Calculated values for crystals of space group Pmm2 that contain iridium: lattice parameter a and product of resistivity and mean free path

Collected below are the lattice parameter a and product of resistivity and mean free path of 9 crystals of space group Pmm2 that contain iridium, obtained from PBEsol calculations carried out with the unnamed code.

```
crystal,a (Å),resistivity × mean free path (×10⁻¹⁶ Ω m²)
Nb2CuIr,2.80,9.917
PtIrW2,2.75,10.359
CuIrMo2,2.71,8.991
CuIrWMo,2.71,9.402
NiIrSi2,2.90,14.677
CuIrW2,2.72,9.676
AgIrWMo,2.75,9.819
PtIrWMo,2.74,9.946
AgIrW2,2.76,9.978
```

Crystals with a larger product of resistivity and mean free path tend to have a larger lattice parameter a as well. The tendency is not without exceptions. Thus PtIrW2 has a larger product of resistivity and mean free path than Nb2CuIr (10.359 ×10⁻¹⁶ Ω m² against 9.917 ×10⁻¹⁶ Ω m²), yet its lattice parameter a is smaller: 2.75 Å compared with 2.80 Å. Taken together, the 6 crystals that contain tungsten reach a mean lattice parameter a of 2.74 Å. For the remaining crystals the mean is 2.80 Å.